For 9 iron-doped crystals, the change in volume per atom and distance to the site's neighbours were calculated with SevenNet-l3i5 using SevenNet, and the results are collected in the table.

| crystal | crystal structure | defect | change in volume (%) | mean distance to neighbours (Å) |
|---|---|---|---|---|
| Co | fcc | Fe-doped, cell of 27 atoms | 0.6 | 2.53 |
| Cr3Rh | Pm-3n | Fe-doped, cell of 32 atoms | 0.1 | 2.71 |
| AlNi | R-3m | Fe-doped, +1.6% biaxial strain in the (0001) plane, cell of 32 atoms | −0.1 | 2.63 |
| MnNi3 | Cu3Au type | Fe-doped, cell of 32 atoms | −0.5 | 2.52 |
| MnS | R-3m | Fe-doped, cell of 28 atoms | −1.3 | 2.51 |
| TiMoN2 | P6_3/mmc | Fe-doped, cell of 32 atoms | −1.5 | 2.10 |
| CdS | wurtzite | Fe-doped, cell of 36 atoms | −1.7 | 2.37 |
| GaIn3P4 | Amm2 | Fe-doped, cell of 32 atoms | −2.3 | 2.24 |
| Cr2CdS4 | spinel | Fe-doped, cell of 28 atoms | −2.8 | 2.32 |

Across the table, the distance to the site's neighbours was generally larger for crystals whose change in volume per atom was larger. Comparing Fe-doped TiMoN2 with Fe-doped Cr2CdS4 went against the tendency: the change in volume per atom of Fe-doped TiMoN2 was larger (−1.5 % against −2.8 %), yet its distance to the site's neighbours was smaller (2.10 Å against 2.32 Å). The largest distance to the site's neighbours in the table was found for Fe-doped Cr3Rh (2.71 Å), the smallest distance to the site's neighbours for Fe-doped TiMoN2 (2.10 Å).